Calculated lattice parameter b and lattice parameter a for crystals of space group Pmm2 that contain rhodium

Below are the lattice parameter b and lattice parameter a for 6 crystals of space group Pmm2 that contain rhodium, calculated with PBEsol as implemented in GPAW.

```
crystal,b (Å),a (Å)
Co2NiRh,4.0742,2.5583
CoRhRu2,4.1716,2.6645
RhRu3,4.2622,2.6911
PtRhMo2,4.4220,2.7714
Al5NiRh2,3.5987,2.9198
Al4Co2RhRu,4.1049,2.9338
```

There is no obvious connection between the lattice parameter b and the lattice parameter a across these crystals.